The table lists the minimum direct gap and mean nearest-neighbour distance of 11 crystals that contain silicon, calculated with PBE in SIESTA 5.4.2. Unlike the other columns, the mean atomic mass needs no calculation and follows from the formula.

| crystal | minimum direct gap (eV) | mean atomic mass (u) | mean nearest-neighbour distance (Å) |
|---|---|---|---|
| Si7Sn (P-43m) | 0.227 | 39.4 | 2.43 |
| Si5GeSn2 (Pm) | 0.447 | 56.3 | 2.44 |
| Si7Ge5 (Cm) | 0.632 | 46.6 | 2.41 |
| SiGeSnO6 (P2) | 2.463 | 35.0 | 1.72 |
| SnSiO4 (P6_3) | 2.727 | 35.1 | 1.70 |
| Al2Ga2SiO8 (C2/m) | 3.112 | 26.9 | 1.84 |
| SiGeO4 (F-43m) | 3.664 | 27.5 | 1.65 |
| SiGeO4 (I-4) | 4.616 | 27.5 | 1.68 |
| NaAlSi2O6 (C2/c) | 5.191 | 20.2 | 1.74 |
| ZrSiO4 (P6_3mc) | 5.310 | 30.6 | 1.70 |
| SiO2 (Ima2) | 6.647 | 20.0 | 1.64 |

Crystals with a larger minimum direct gap mostly have a smaller mean nearest-neighbour distance. The tendency does not hold for NaAlSi2O6 and SnSiO4. With a minimum direct gap of 5.191 eV against 2.727 eV, NaAlSi2O6 still has a mean nearest-neighbour distance of 1.74 Å, which is larger than the 1.70 Å of SnSiO4. Si5GeSn2 has the largest mean nearest-neighbour distance, at 2.44 Å. SiO2 has the smallest, at 1.64 Å.

Some of these crystals exist only on paper, and calculations of this kind cannot tell whether they can be made.